The table lists the mean nearest-neighbour distance, shear modulus and Debye temperature of 13 crystals that contain yttrium. All values were calculated with MACE-MPA-0 in MACE 0.3.16.

```json
[
  {"crystal": "YScB4 (Immm)", "mean nearest-neighbour distance (Å)": 2.10, "shear modulus (GPa)": 150.0, "elastic Debye temperature (K)": 855},
  {"crystal": "YScInN3 (Pmmm)", "mean nearest-neighbour distance (Å)": 2.31, "shear modulus (GPa)": 116.7, "elastic Debye temperature (K)": 610},
  {"crystal": "YAlN2 (P4/mmm)", "mean nearest-neighbour distance (Å)": 2.29, "shear modulus (GPa)": 111.4, "elastic Debye temperature (K)": 684},
  {"crystal": "Y6ScAlN8 (P2/m)", "mean nearest-neighbour distance (Å)": 2.36, "shear modulus (GPa)": 102.8, "elastic Debye temperature (K)": 599},
  {"crystal": "YTaW4 (F-43m)", "mean nearest-neighbour distance (Å)": 2.86, "shear modulus (GPa)": 71.5, "elastic Debye temperature (K)": 277},
  {"crystal": "YWO4 (Cmmm)", "mean nearest-neighbour distance (Å)": 2.04, "shear modulus (GPa)": 68.9, "elastic Debye temperature (K)": 443},
  {"crystal": "Y2ScInO6 (R3)", "mean nearest-neighbour distance (Å)": 2.15, "shear modulus (GPa)": 62.8, "elastic Debye temperature (K)": 481},
  {"crystal": "Y2ZrO5 (Pnma)", "mean nearest-neighbour distance (Å)": 2.15, "shear modulus (GPa)": 54.3, "elastic Debye temperature (K)": 451},
  {"crystal": "Y2AlInN4 (P-4m2)", "mean nearest-neighbour distance (Å)": 2.14, "shear modulus (GPa)": 53.2, "elastic Debye temperature (K)": 432},
  {"crystal": "La3YTa2Nb2O16 (C2)", "mean nearest-neighbour distance (Å)": 1.99, "shear modulus (GPa)": 50.6, "elastic Debye temperature (K)": 386},
  {"crystal": "YV2BiO8 (I-4)", "mean nearest-neighbour distance (Å)": 1.87, "shear modulus (GPa)": 50.6, "elastic Debye temperature (K)": 425},
  {"crystal": "Y4GaAgHg2 (R-3m)", "mean nearest-neighbour distance (Å)": 3.15, "shear modulus (GPa)": 24.6, "elastic Debye temperature (K)": 203},
  {"crystal": "YAsO3 (R3m)", "mean nearest-neighbour distance (Å)": 1.90, "shear modulus (GPa)": 21.7, "elastic Debye temperature (K)": 301}
]
```

For Debye temperature, YScB4 stands at the top with 855 K. Y4GaAgHg2 stands at the bottom with 203 K. The Debye temperature largely follows the shear modulus. Crystals with a higher shear modulus mostly show a higher Debye temperature. Compare YTaW4 with Y2AlInN4. The shear modulus of YTaW4 is higher, at 71.5 GPa against 53.2 GPa. But its Debye temperature is lower, at 277 K against 432 K. On average, the Debye temperature is 636 K for the 4 crystals that contain scandium. For the rest, it is 400 K.